### Computed volume per atom, Young's modulus and elastic constant C44 for crystals of four elements

Listed below are the volume per atom, Young's modulus and elastic constant C44 of 9 crystals of four elements, as calculated with PET-OMat-S+D3(BJ) using UPET.

| crystal | volume per atom (Å³) | Young's modulus (GPa) | C44 (GPa) |
|---|---|---|---|
| Mg2In2Te2Se3 (P-3m1) | 27.7 | 46.86 | 18.54 |
| SbAsTe2S (R3m) | 26.7 | 54.69 | 24.14 |
| LuAgTeSe (R3m) | 24.8 | 47.67 | 11.36 |
| ZnHg2SeS2 (P3m1) | 24.8 | 48.94 | 17.33 |
| Zr3SnSe7S (P3m1) | 24.4 | 60.34 | 13.79 |
| Zr2Sn3Se5S5 (P3m1) | 23.9 | 52.48 | 9.38 |
| CsRbMnH6 (F-43m) | 18.3 | 14.68 | 5.44 |
| BaTa2Nb2O11 (R-3m) | 17.1 | 96.16 | 39.18 |
| TaNb2PO10 (P-4) | 12.9 | 102.92 | 37.04 |

The elastic constant C44 is highest for BaTa2Nb2O11 (39.18 GPa) and lowest for CsRbMnH6 (5.44 GPa). The elastic constants C44 and Young's moduli in the table are broadly correlated: crystals with a higher elastic constant C44 mostly show a higher Young's modulus. One deviation from the trend is found when Mg2In2Te2Se3 is compared with Zr2Sn3Se5S5: with a higher elastic constant C44 (18.54 GPa against 9.38 GPa), Mg2In2Te2Se3 nevertheless has a Young's modulus that is lower (46.86 GPa against 52.48 GPa). Averaged over the 5 crystals that contain selenium, the elastic constant C44 is 14.08 GPa. For the other crystals, the average is 26.45 GPa.